The table lists change in volume per atom and distance to the site's neighbours for 14 point defects in crystals that contain silver. We compute every value with r2SCAN, running VASP.

\begin{tabular}{lrrrr}
\hline
crystal & crystal structure & defect & change in volume (\%) & mean distance to neighbours (Å) \\
\hline
VAg3Te4 & P-43m & 6.25\% Bi & 0.09 & 2.7658 \\
Al5AgWMo & P4/mmm & In-doped, cell of 32 atoms & 0.68 & 2.8022 \\
Al4Ag3 & R3m & Ga-doped, cell of 28 atoms & 0.16 & 2.8562 \\
Ag2PdO2 & Immm & 12.5\% N & -0.52 & 2.0962 \\
VAg3O4 & C2/c & Mg-doped, cell of 32 atoms & -0.48 & 2.0136 \\
InAg6Sn & P4/mmm & Hg-doped, cell of 32 atoms & 0.04 & 2.9812 \\
SrAgAs & P6\_3/mmc & 25\% Cd & 2.53 & 2.6547 \\
AlAg & P3m1 & 25\% Zn & -1.04 & 2.8095 \\
Ta2Al5Ag & P4/mmm & Pt-doped, cell of 32 atoms & -0.32 & 2.9423 \\
Ag3Hg & Cu3Au type & Al-doped, cell of 32 atoms & -0.94 & 2.8861 \\
AgO & P4\_2/mmc & 25\% B, −0.8\% biaxial strain in the (001) plane & 0.20 & 2.1111 \\
Ag & hcp & B-doped, cell of 36 atoms & 0.08 & 3.0064 \\
BeAg2SnS4 & I-4 & In-doped, cell of 32 atoms & -0.14 & 2.4633 \\
SrAg4Sb2 & R-3m & Se-doped, cell of 28 atoms & -0.88 & 3.1694 \\
\hline
\end{tabular}

Distance to the site's neighbours goes up and down with no clear relation to change in volume per atom in these crystals. Of all these crystals, AlAg with 25% Zn shows the smallest change in volume per atom at −1.04 %, while SrAgAs with 25% Cd reaches 2.53 %, the largest change in volume per atom here.